Calculated formation energy and minimum direct gap of crystals of space group C2/m

For 10 crystals of space group C2/m, the table gives the formation energy and minimum direct gap, as calculated with r2SCAN in VASP.

| crystal | formation energy (eV/atom) | minimum direct gap (eV) |
|---|---|---|
| Cd3Se2S | -0.66 | 0.5 |
| SiGe | 0.01 | 0.7 |
| CdPb3Se4 | -0.66 | 1.2 |
| Hf2Al2O7 | -3.40 | 4.2 |
| Pb2TeO5 | -1.18 | 2.2 |
| ZnGe2O3 | -1.25 | 2.5 |
| Pb3Se2S | -0.67 | 0.7 |
| ScCN | -0.74 | 1.5 |
| YCN | -0.79 | 1.4 |
| ZrHfGe2O8 | -2.59 | 2.7 |

Formation energy and minimum direct gap mostly run opposite: a higher formation energy usually means a smaller minimum direct gap. Counterexample: SiGe and Cd3Se2S. Formation energy: 0.01 eV/atom and -0.66 eV/atom. Minimum direct gap: 0.7 eV and 0.5 eV. So SiGe has the higher formation energy and yet the larger minimum direct gap. Of all entries, SiGe has the highest formation energy and Hf2Al2O7 the lowest: 0.01 eV/atom and -3.40 eV/atom.